# Effective electron mass, volume per atom and formation energy across crystals that contain nitrogen

For 6 crystals that contain nitrogen I calculated the effective electron mass, volume per atom and formation energy with HSE06, using the unnamed plane-wave code. The results are in the table below. The mean atomic mass is not a calculated result. It follows from the formula.

| crystal | structure | electron mass (mₑ) | volume per atom (Å³) | mean atomic mass (u) | formation energy (eV/atom) |
|---|---|---|---|---|---|
| Si3Sn3N8 | Cc | 0.35 | 13.281 | 39 | −0.341 |
| Si6GeSn5N16 | P1 | 0.36 | 12.928 | 38 | −0.399 |
| Si3GeSn2N8 | Cc | 0.39 | 12.603 | 36 | −0.461 |
| Sc4AlInN6 | Cmmm | 0.31 | 11.081 | 34 | −1.479 |
| Si3Ge2SnN8 | Cc | 0.36 | 11.961 | 33 | −0.528 |
| Si3Ge3N8 | Cc | 0.38 | 11.376 | 30 | −0.625 |

Volume per atom ranges from 11.081 Å³ for Sc4AlInN6 up to 13.281 Å³ for Si3Sn3N8. Ordering the table by volume per atom or by formation energy gives the same sequence, with no exceptions.